For 11 crystals that contain gallium, the table gives the mean nearest-neighbour distance and density. These are calculated values, obtained with CHGNet 0.3.0+D3(BJ) in the chgnet package. The mean atomic mass in the table is taken from the formula, not from the calculations.

| crystal | mean nearest-neighbour distance (Å) | density (g/cm³) | mean atomic mass (u) |
|---|---|---|---|
| Ga2HgSe4 (I-4) | 2.47 | 6.1 | 93.70 |
| Ga2TeSe (R3m) | 2.51 | 5.4 | 86.50 |
| Ga2Se3 (P6_122) | 2.41 | 5.2 | 75.27 |
| Ga4Se3S (P3m1) | 2.42 | 4.9 | 68.48 |
| Ga2AsP (Cm) | 2.37 | 4.8 | 61.34 |
| GaIn3N4 (Pm) | 2.06 | 6.7 | 58.78 |
| Al4GaAs5 (Imm2) | 2.44 | 4.1 | 55.23 |
| Al2GaAsP2 (Imm2) | 2.36 | 3.5 | 43.43 |
| Sc3GaIn2N6 (C2/m) | 2.18 | 6.3 | 43.19 |
| AlGa4InN6 (Cm) | 1.94 | 5.9 | 42.06 |
| GaN (wurtzite) | 1.95 | 6.1 | 41.87 |

The largest mean nearest-neighbour distance in the table belongs to Ga2TeSe, at 2.51 Å. At the other end, AlGa4InN6 has the smallest mean nearest-neighbour distance, at 1.94 Å. Crystals with a higher mean atomic mass tend to have a larger mean nearest-neighbour distance as well, though the trend has exceptions. Ga2Se3 runs against this trend. Its mean atomic mass is higher than that of Al4GaAs5 (75.27 u against 55.23 u), yet its mean nearest-neighbour distance is smaller (2.41 Å against 2.44 Å).